Using SIESTA at the LDA+U level, we computed the minimum direct gaps of 11 crystals that contain oxygen. The table collects these results. The structures used here were not relaxed with the same method: they had been relaxed with PBEsol beforehand. The mean atomic mass in the table is not a result of the calculations. It follows from the formula alone.

```
crystal     structure  mean atomic mass (u)  minimum direct gap (eV)
ZrHfSi2O8       I-4m2                    38                    4.952
TaVO5            I4mm                    45                    0.164
NaAuRe2O8         I-4                    60                    1.266
Si2GeO6          C222                    25                    4.519
HfTi2Pb3O9       Pmm2                    69                    2.747
Hf3TiO8          Amm2                    59                    3.213
CuAuRe2O8         I-4                    63                    1.192
ZrHf2TiO8       P-42m                    52                    3.680
TiGeO4           Cmmm                    31                    1.419
NaCuRe2O8         I-4                    49                    2.584
BaSrHf2O6       Fm-3m                    68                    3.493
```

Knowing the mean atomic mass of a crystal here tells us little about its minimum direct gap. Although NaAuRe2O8 and Hf3TiO8 agree closely in mean atomic mass (60 u and 59 u), the minimum direct gap of NaAuRe2O8 is 1.266 eV and that of Hf3TiO8 is 3.213 eV. No crystal in the table exceeds ZrHfSi2O8 in minimum direct gap (4.952 eV), and none falls below TaVO5 (0.164 eV).